### Calculated values of volume per atom, density and band gap for crystals that contain potassium

Using GPAW 26.7.0, we computed the volume per atom, density and band gap of 10 crystals that contain potassium at the PBE+D3(BJ) level. The results are listed in the table. The mean atomic mass is included for reference and is fixed by the formula, independent of the calculations.

| crystal | structure | volume per atom (Å³) | density (g/cm³) | mean atomic mass (u) | band gap (eV) |
|---|---|---|---|---|---|
| KI3 | I4/mmm | 39.56 | 4.406 | 104.95 | 0.000 |
| KI | rock salt | 42.93 | 3.211 | 83.00 | 4.040 |
| K5CuSb2 | R-3m | 34.31 | 3.040 | 62.82 | 0.987 |
| K3Sb | P6_3/mmc | 41.32 | 2.402 | 59.76 | 0.499 |
| K2Na3CuSb2 | R3m | 28.33 | 3.329 | 56.78 | 0.824 |
| K2CaH2I2 | P4/mmm | 31.59 | 2.809 | 53.44 | 3.480 |
| K2Sn2O3 | R-3m | 21.18 | 4.072 | 51.94 | 1.070 |
| K2Al2Se3S | P3m1 | 27.10 | 3.073 | 50.14 | 0.000 |
| KZn2Al2 | I4/mmm | 21.37 | 3.478 | 44.76 | 0.000 |
| K2CaH2Br2 | P4/mmm | 27.80 | 2.390 | 40.01 | 3.530 |

The volume per atom ranges from 21.18 Å³ for K2Sn2O3 to 42.93 Å³ for KI. The mean atomic mass and the volume per atom are positively correlated: where the mean atomic mass is higher, the volume per atom is usually larger too. For K2Sn2O3 and K2CaH2Br2 the trend is reversed: K2Sn2O3 has the higher mean atomic mass of the two (51.94 u against 40.01 u), while its volume per atom is smaller (21.18 Å³ against 27.80 Å³). Averaged over the 3 crystals that contain iodine, the volume per atom is 38.03 Å³, against 28.77 Å³ for the others.

The calculations leave open whether all of the crystals considered can be made, as some of them exist only on paper.